Table of calculated distance to the site's neighbours and change in volume per atom for point defects in crystals that contain germanium

The following table contains 9 point defects in crystals that contain germanium. For each, the distance to the site's neighbours and change in volume per atom were computed with PBEsol in VASP 6.6.1.

```
crystal	crystal structure	defect	mean distance to neighbours (Å)	change in volume (%)
Si3Ge3C2	Pmm2	16.7% B	2.0129	-6.85
GeSn4C3	P-43m	N-doped, cell of 32 atoms	2.2237	-4.14
Si3Ge5	P-43m	N-doped, cell of 32 atoms	2.1047	-3.38
Si6GeC5	R3	As-doped, cell of 48 atoms	2.2587	-0.17
SiGe3	R-3m	Bi-doped, +1% biaxial strain in the (0001) plane, cell of 32 atoms	2.7062	1.04
Ge7Sn	P3m1	Bi-doped, cell of 32 atoms	2.7161	1.05
Si2GeSn	P3m1	Bi-doped, cell of 36 atoms	2.7710	1.75
Zr5Ge3	P6_3/mcm	16.7% Sn	2.9964	2.48
SiGeN2O	P2_1	25% S	2.3088	16.08
```

At the two ends of the range in change in volume per atom are Si3Ge3C2 with 16.7% B, with −6.85 %, and SiGeN2O with 25% S, with 16.08 %. Crystals with a larger change in volume per atom tend to have a larger distance to the site's neighbours as well, although the relation is not strict. One departure from the trend concerns SiGeN2O with 25% S and Bi-doped Ge7Sn. With a change in volume per atom of 16.08 %, SiGeN2O with 25% S lies above Bi-doped Ge7Sn at 1.05 %, but its distance to the site's neighbours, 2.3088 Å, is smaller than that of Bi-doped Ge7Sn, 2.7161 Å. Among the crystals in the table, 3 contain carbon. Their mean change in volume per atom is −3.72 %, while that of the rest is 3.17 %.